# Table of films that contain gallium with surface energy and mean nearest-neighbour distance

The table holds 14 films that contain gallium. It lists their surface energy and mean nearest-neighbour distance. SevenNet was used to compute these with SevenNet-0.

```
crystal          crystal structure    film  surface energy (J/m²)  mean nearest-neighbour distance (Å)
MnGa(101)                   P4/mmm   6.5 Å                  1.280                               2.6093
Ga4Sb3As(010)                   Cm  10.6 Å                  0.387                               2.5750
Mn2Ga5(100)                 P4/mbm   8.7 Å                  0.900                               2.5724
Ga2FePt(110)                P4/mmm   8.4 Å                  0.878                               2.5597
GaInSbAs(11-20)                R3m   4.4 Å                  0.315                               2.5498
GaCo2Sn(110)                P4/mmm   8.6 Å                  0.913                               2.5145
GaNi2Bi(100)                Pmn2_1   4.0 Å                  0.968                               2.4894
ZnGaAgSe3(010)                  Cm  10.0 Å                  0.223                               2.4563
AlGaSbP(11-20)                 R3m   6.2 Å                  0.455                               2.4254
Ga2SbP(11-20)                  R3m   4.1 Å                  0.332                               2.4200
Ga5As4P(100)                  Imm2   7.9 Å                  0.567                               2.4143
AlGa5P6(010)                    Cm  17.5 Å                  0.693                               2.3631
Sc3Ga2N5(100)                 C2/m  13.9 Å                  1.286                               2.1050
ScGaO3(10-10)             P6_3/mmc   5.7 Å                  0.724                               1.9602
```

There is no clear trend of the mean nearest-neighbour distance with the surface energy in this table. Split the table by whether the crystals contain antimony. The 4 that do have a mean surface energy of 0.372 J/m². The rest have 0.843 J/m². The highest surface energy belongs to Sc3Ga2N5(100), with 1.286 J/m². The lowest belongs to ZnGaAgSe3(010), with 0.223 J/m².